Calculated mean nearest-neighbour distance, density, formation energy and lattice parameter c for crystals of space group Pnma that contain platinum

With PBE in VASP 6.6.1, the mean nearest-neighbour distance, density, formation energy and lattice parameter c were calculated for 6 crystals of space group Pnma that contain platinum. The results are listed in the table.

```json
[
  {"crystal": "YPt", "mean nearest-neighbour distance (Å)": 2.8911, "density (g/cm³)": 10.56, "formation energy (eV/atom)": -1.26, "c (Å)": 5.58},
  {"crystal": "ZrPtSi", "mean nearest-neighbour distance (Å)": 2.5887, "density (g/cm³)": 10.52, "formation energy (eV/atom)": -1.17, "c (Å)": 7.61},
  {"crystal": "HfPtSi", "mean nearest-neighbour distance (Å)": 2.5687, "density (g/cm³)": 13.70, "formation energy (eV/atom)": -1.10, "c (Å)": 7.57},
  {"crystal": "PtGe", "mean nearest-neighbour distance (Å)": 2.5141, "density (g/cm³)": 13.15, "formation energy (eV/atom)": -0.48, "c (Å)": 6.19},
  {"crystal": "TiPtSi", "mean nearest-neighbour distance (Å)": 2.4832, "density (g/cm³)": 10.01, "formation energy (eV/atom)": -1.01, "c (Å)": 7.40},
  {"crystal": "PtWSi", "mean nearest-neighbour distance (Å)": 2.3981, "density (g/cm³)": 15.30, "formation energy (eV/atom)": -0.28, "c (Å)": 7.32}
]
```

No clear tendency links the density to the lattice parameter c in these data. No steady rise or fall in lattice parameter c is found down the group: TiPtSi 7.40 Å, ZrPtSi 7.61 Å, HfPtSi 7.57 Å. Only one element is changed.